The table lists the shear modulus and mean nearest-neighbour distance of 13 crystals that contain bismuth, all calculated with CHGNet 0.3.0 in the chgnet package.

```
crystal        structure  shear modulus (GPa)  mean nearest-neighbour distance (Å)
YBi            rock salt                   13                                 3.17
ScNiBi      half-Heusler                   13                                 2.71
Bi2TeO2           I4/mmm                    8                                 2.58
La2TiBiO6             R3                   15                                 2.14
FeRuBi2O6             R3                   22                                 2.11
ScFeBi2O6             R3                   38                                 2.10
Sc2TiBiO6             R3                   34                                 2.07
Fe2RuBiO6             R3                   29                                 2.06
InFe2BiO6             R3                   42                                 2.06
LaScAlBiO6            R3                   57                                 2.04
NiBiO3               R3m                   41                                 2.00
TiAl2BiO6             R3                   45                                 1.96
LiNbFeBiO6            Pm                   26                                 1.95
```

On the whole, the crystals with a larger mean nearest-neighbour distance are the ones with a lower shear modulus. Compare InFe2BiO6 and LiNbFeBiO6. The mean nearest-neighbour distance of InFe2BiO6 is larger (2.06 Å against 1.95 Å), but its shear modulus is higher (42 GPa against 26 GPa). LaScAlBiO6 has the highest shear modulus in the table, 57 GPa, while Bi2TeO2 has the lowest, 8 GPa.